# Computed band gap, maximum zone-centre phonon frequency without LO shift and mean nearest-neighbour distance of crystals that contain yttrium

SCAN calculations in VASP supplied the band gap, maximum zone-centre phonon frequency without LO shift and mean nearest-neighbour distance of the 7 crystals that contain yttrium in the following table.

| crystal | band gap (eV) | max. phonon at Γ, no LO shift (cm⁻¹) | mean nearest-neighbour distance (Å) |
|---|---|---|---|
| YRuBi (half-Heusler) | 0.000 | 151 | 2.8590 |
| YScN2 (P4/mmm) | 0.434 | 541 | 2.3548 |
| YN (rock salt) | 0.592 | 178 | 2.4454 |
| YAlN2 (P4/mmm) | 0.845 | 628 | 2.2805 |
| YAlO3 (P3m1) | 3.529 | 769 | 1.9524 |
| LuYO3 (P3m1) | 4.726 | 523 | 2.2369 |
| YAlO3 (R32) | 4.816 | 721 | 2.0029 |

YAlO3 (P3m1) shows the highest maximum zone-centre phonon frequency without LO shift in the table (769 cm⁻¹), YRuBi the lowest (151 cm⁻¹). The maximum zone-centre phonon frequency without LO shift and the mean nearest-neighbour distance broadly run against each other: crystals whose maximum zone-centre phonon frequency without LO shift is higher mostly have a smaller mean nearest-neighbour distance.

An exception is YScN2: its maximum zone-centre phonon frequency without LO shift is higher than that of LuYO3 (541 cm⁻¹ against 523 cm⁻¹), yet its mean nearest-neighbour distance is larger (2.3548 Å against 2.2369 Å). Dividing the table by whether the crystals contain aluminium gives a mean maximum zone-centre phonon frequency without LO shift of 706 cm⁻¹ for the 3 that do and 348 cm⁻¹ for those that do not.